Below are the elastic constant C33, elastic constant C13 and density of 9 crystals that contain yttrium. They were calculated, not measured. The method was PET-OMat-S, and the program was UPET. Mean atomic masses come from the formulas alone. No calculation was needed for them.

| crystal | structure | C33 (GPa) | C13 (GPa) | mean atomic mass (u) | density (g/cm³) |
|---|---|---|---|---|---|
| Y2Ni2SiTe | R3m | 128 | 62 | 75.15 | 6.21 |
| YGaN2 | P4/mmm | 281 | 82 | 46.66 | 6.03 |
| YIn2Ru3 | P6/mmm | 255 | 95 | 103.63 | 8.82 |
| YCd4SbO4 | P4/mmm | 101 | 49 | 72.43 | 6.49 |
| YAuS2 | P3m1 | 61 | 36 | 87.50 | 5.89 |
| Y2Se2S | P-6m2 | 136 | 13 | 73.56 | 4.06 |
| YAlGa2N4 | P-42m | 203 | 116 | 38.92 | 4.96 |
| Y2MgTiS6 | P-6m2 | 72 | 37 | 44.23 | 3.12 |
| LiYTe2 | R-3m | 50 | 17 | 87.76 | 5.05 |

- The table shows a tendency. A higher elastic constant C33 usually comes with a higher elastic constant C13.
- An exception appears with Y2Se2S and Y2MgTiS6. With 136 GPa, Y2Se2S has the higher elastic constant C33, while Y2MgTiS6 has 72 GPa. The elastic constant C13 of Y2Se2S, 13 GPa, is lower than the 37 GPa of Y2MgTiS6.
- The elastic constant C13 ranges from 13 GPa for Y2Se2S to 116 GPa for YAlGa2N4.
- The mean elastic constant C13 is 29 GPa for the 3 crystals that contain sulfur. For the rest it is 70 GPa.

Whether all of these crystals can be made is not settled by calculations of this kind. Some are known only on paper.